The table below lists the Young's modulus and density of 8 crystals that contain aluminium, which I calculated with PET-OMat-S in UPET 0.3.1.

```
crystal      structure  Young's modulus (GPa)  density (g/cm³)
Al2Ga3BiAs4        R3m                  76.14            5.033
Nb3AlAgMo3        Pmm2                 142.42            8.648
Ta2AlCu         P4/mmm                 160.54           11.824
TaNbAl2O8           Cm                 203.59            5.191
Ta2AlCo8Ir          Cm                 249.88           11.895
LaAlO3            R-3c                 284.92            6.376
ScAlGa6N8         C2/m                 325.71            6.336
AlB4PN4            R3m                 405.63            3.280
```

The lowest density belonged to AlB4PN4 (3.280 g/cm³) and the highest density to Ta2AlCo8Ir (11.895 g/cm³). The Young's modulus did not follow the density in any clear way here.